**Calculated minimum direct gap, mean nearest-neighbour distance and layer spacing of sheets that contain selenium**

The following table gives minimum direct gap, mean nearest-neighbour distance and layer spacing for 9 sheets that contain selenium. The values were obtained with rVV10, as implemented in the unnamed plane-wave code.

```
crystal         form  minimum direct gap (eV)  mean nearest-neighbour distance (Å)  layer spacing (Å)
PbSeO3      3 layers                      2.8                                1.880              4.209
AlIn3Se4    2 layers                      1.5                                2.583              4.978
Al2Se5      4 layers                      1.4                                2.451              6.290
GaAsP2Se6   4 layers                      0.8                                2.386              6.660
Cd2AsPSe6   2 layers                      0.9                                2.412              6.742
Ga4Se3S     4 layers                      0.8                                2.456              7.914
Ga2TeSe     2 layers                      0.7                                2.550              8.178
Sb6Te4Se4S  2 layers                      0.4                                2.948              9.935
Bi4Se3S3    2 layers                      1.0                                2.767             11.814
```

Among these crystals, the minimum direct gap is largest for PbSeO3, at 2.8 eV, and smallest for Sb6Te4Se4S, at 0.4 eV. Crystals with a larger layer spacing mostly have a smaller minimum direct gap. Bi4Se3S3 does not follow this tendency: its layer spacing is larger than that of GaAsP2Se6 (11.814 Å compared with 6.660 Å), yet its minimum direct gap is larger (1.0 eV compared with 0.8 eV). Crystals that contain sulfur, 3 in this table, reach a mean minimum direct gap of 0.7 eV. The remaining crystals have a mean of 1.3 eV.